This entry records calculated Fermi velocity and density of states near the Fermi level for 15 crystals of three elements. All values were obtained with vdW-DF-C09 as implemented in SIESTA. The geometries were not relaxed in these calculations but taken from an earlier relaxation with PBEsol.

| crystal | mean Fermi velocity (×10⁵ m/s) | DOS within 0.2 eV of the Fermi level (states/eV per atom) |
|---|---|---|
| Al2NiAg (R3m) | 5.6 | 0.45 |
| CoCu2Ag (P-6m2) | 4.3 | 0.70 |
| ScNi2Sb (Heusler) | 3.6 | 0.48 |
| TaMnB2 (Amm2) | 3.1 | 0.55 |
| MnGaNi2 (I4/mmm) | 4.3 | 0.47 |
| Al2CoW (P4/mmm) | 4.1 | 0.53 |
| Ti2SiGe (Cmmm) | 3.8 | 0.57 |
| Al2CoNi (P4/mmm) | 3.8 | 0.55 |
| AlCoCu2 (P4mm) | 3.5 | 0.53 |
| VWC2 (R-3m) | 5.7 | 0.51 |
| Co2NiPt (Cmmm) | 3.2 | 1.12 |
| V2MnFe (P4/mmm) | 2.5 | 0.95 |
| Al2CoRu (P4/mmm) | 4.0 | 0.55 |
| TiWC2 (R-3m) | 6.0 | 0.31 |
| ZrNi2Sb (Heusler) | 6.0 | 0.37 |

Crystals with a higher Fermi velocity tend to have a lower density of states near the Fermi level. The tendency does not hold for CoCu2Ag and ScNi2Sb. Although the Fermi velocity of CoCu2Ag is higher (4.3 ×10⁵ m/s, compared with 3.6 ×10⁵ m/s), its density of states near the Fermi level of 0.70 states/eV per atom is higher than the 0.48 states/eV per atom of ScNi2Sb. The density of states near the Fermi level ranges from 0.31 states/eV per atom for TiWC2 to 1.12 states/eV per atom for Co2NiPt.